Here is what I got for 15 gallium vacancies in crystals that contain selenium. The table lists their maximum gap near the Fermi level and maximum shift of a host atom, all calculated with PBE+D3(BJ) in GPAW.

| crystal | crystal structure | defect | max. gap near the Fermi level (eV) | max. shift of a host atom (Å) |
|---|---|---|---|---|
| Ga4SeS3 | P3m1 | Ga vacancy (site 1 of 4), cell of 31 atoms | 0.76 | 1.82 |
| Ga2In2Se3S | P3m1 | Ga vacancy (site 2 of 2), cell of 31 atoms | 0.40 | 1.16 |
| GaInTeSe | P3m1 | Ga vacancy (next to 1 Ga and 3 Se), cell of 31 atoms | 0.33 | 1.42 |
| GaIn3Se4 | P3m1 | Ga vacancy, cell of 31 atoms | 0.24 | 1.18 |
| Ga2SeS | P-6m2 | Ga vacancy (next to 1 Ga and 3 Se), cell of 31 atoms | 0.78 | 1.20 |
| Ga4TeSe3 | P3m1 | Ga vacancy (site 1 of 4), cell of 31 atoms | 0.54 | 1.25 |
| Ga3InSe3S | P3m1 | Ga vacancy (site 1 of 3), cell of 31 atoms | 0.55 | 1.11 |
| Ga3InSe4 | P3m1 | Ga vacancy (site 2 of 3), cell of 31 atoms | 0.46 | 1.16 |
| GaInSe2 | R3m | Ga vacancy, cell of 27 atoms | 0.74 | 1.22 |
| Ga4TeSe2S | P3m1 | Ga vacancy (site 4 of 4), cell of 31 atoms | 0.78 | 1.13 |
| Ga2TeSe | P3m1 | Ga vacancy (site 5 of 8), cell of 47 atoms | 0.52 | 2.18 |
| Ga2In2SeS3 | P3m1 | Ga vacancy (site 1 of 2), +1.5% biaxial strain in the (0001) plane, cell of 31 atoms | 0.32 | 1.05 |
| Ga8Se7S | P3m1 | Ga vacancy (site 5 of 8), cell of 47 atoms | 0.27 | 1.19 |
| GaSe | R3m | Ga vacancy (site 2 of 2), −1.5% biaxial strain in the (0001) plane, cell of 27 atoms | 1.25 | 1.28 |
| Ga6TeSe5 | Cm | Ga vacancy (site 6 of 6), cell of 35 atoms | 0.88 | 1.18 |

The maximum shift of a host atom ranges from 1.05 Å for the Ga vacancy in Ga2In2SeS3 up to 2.18 Å for the Ga vacancy in Ga2TeSe. As far as I can tell, the maximum gap near the Fermi level doesn't follow the maximum shift of a host atom here, in either direction. The Ga vacancy in Ga8Se7S and the Ga vacancy in Ga6TeSe5 are a good example that a similar maximum shift of a host atom doesn't mean a similar maximum gap near the Fermi level. The maximum shift of a host atom values are 1.19 Å and 1.18 Å, the maximum gap near the Fermi level values 0.27 eV and 0.88 eV.